Mean nearest-neighbour distance and formation energy of crystals that contain strontium

This screening covered 10 crystals that contain strontium. Their mean nearest-neighbour distance and formation energy were computed with PBEsol in VASP and are collected in the table.

| crystal | mean nearest-neighbour distance (Å) | formation energy (eV/atom) |
|---|---|---|
| SrCaHfNbO6 (I-4) | 2.1240 | -3.17 |
| SrLi2TaNbO7 (Cmmm) | 2.0280 | -2.84 |
| Sr2VFeO6 (P4/mmm) | 2.0359 | -2.53 |
| Sr2Cl2O (Cmmm) | 2.6803 | -2.52 |
| SrLaCuO4 (Cmmm) | 2.0962 | -2.35 |
| Sr2Ca2As2O (Cmm2) | 2.6281 | -1.69 |
| Sr2IrS2O2 (I4/mmm) | 2.3439 | -1.60 |
| Ba3Sr3Sn2S2 (P-4m2) | 3.0855 | -1.04 |
| SrLa3Bi2 (Immm) | 3.3196 | -0.68 |
| SrZrFe4Ge4 (C2/m) | 2.4451 | -0.34 |

There is a general trend for the formation energy and the mean nearest-neighbour distance to rise together, although it does not hold for every crystal. Compare Sr2IrS2O2 and Sr2Cl2O. The formation energy of Sr2IrS2O2 (-1.60 eV/atom) is higher than that of Sr2Cl2O (-2.52 eV/atom), but the mean nearest-neighbour distance of Sr2IrS2O2 (2.3439 Å) is smaller than that of Sr2Cl2O (2.6803 Å). Of all the crystals in the table, SrLa3Bi2 has the largest mean nearest-neighbour distance (3.3196 Å) and SrLi2TaNbO7 has the smallest mean nearest-neighbour distance (2.0280 Å).